**The band gaps of crystals of space group Imma, calculated**

For 11 crystals of space group Imma, the table shows band gaps. These are results of HSE06@PBE calculations run in GPAW. Relaxation of the structures was done first, with PBE. The column of mean atomic mass needs no calculation, only the formula.

| crystal | band gap (eV) | mean atomic mass (u) |
|---|---|---|
| LaLuCl2O2 | 6.69 | 69 |
| SrZrO3 | 5.44 | 45 |
| MgZnSiO4 | 4.89 | 26 |
| Mg2SnO4 | 4.16 | 33 |
| Y2BiSbO7 | 3.88 | 56 |
| MgZnGeO4 | 3.70 | 32 |
| Ge2SiN4 | 3.45 | 33 |
| Y2NbBiO7 | 3.19 | 54 |
| Si2GeN4 | 3.04 | 26 |
| InGaZnO4 | 2.98 | 45 |
| MgZnSnO4 | 2.62 | 39 |

The band gap and the mean atomic mass show no obvious connection here. MgZnSiO4 4.89 eV, MgZnGeO4 3.70 eV, MgZnSnO4 2.62 eV: with one element going down the group, the band gap decreases each time.